**Computed formation energy, mean nearest-neighbour distance and density of states near the Fermi level in crystals of space group Cm**

Below are 11 crystals of space group Cm. Their formation energy, mean nearest-neighbour distance and density of states near the Fermi level come from PBE calculations run in CP2K. The mean atomic mass is not a calculated result. It follows directly from the formula.

\begin{tabular}{lrrrr}
\hline
crystal & formation energy (eV/atom) & mean nearest-neighbour distance (Å) & mean atomic mass (u) & DOS within 0.2 eV of the Fermi level (states/eV per atom) \\
\hline
NiCu2Ir & 0.10 & 2.519 & 95 & 1.127 \\
TaWMo2P4 & -0.67 & 2.466 & 85 & 0.506 \\
Al5CoAg & -0.10 & 2.564 & 43 & 0.453 \\
VBiSe4 & -0.30 & 2.559 & 96 & 0.439 \\
ReWP4 & -0.35 & 2.277 & 82 & 0.339 \\
Ta3NbCN3 & -0.66 & 2.012 & 86 & 0.326 \\
NbBiSe4 & -0.43 & 2.643 & 103 & 0.320 \\
TiTa5N3 & -1.09 & 2.137 & 111 & 0.313 \\
TaBiSe4 & -0.42 & 2.639 & 118 & 0.301 \\
AlB3Bi2As2 & 0.46 & 2.220 & 78 & 0.188 \\
CuAgGeSe3 & -0.23 & 2.461 & 80 & 0.175 \\
\hline
\end{tabular}

There is no clear connection here between the density of states near the Fermi level and the mean nearest-neighbour distance. The series VBiSe4 0.439 states/eV per atom, NbBiSe4 0.320 states/eV per atom, TaBiSe4 0.301 states/eV per atom differs in one element only, taken from successive rows of one group. The density of states near the Fermi level falls throughout. The highest density of states near the Fermi level in the set belongs to NiCu2Ir at 1.127 states/eV per atom, the lowest to CuAgGeSe3 at 0.175 states/eV per atom.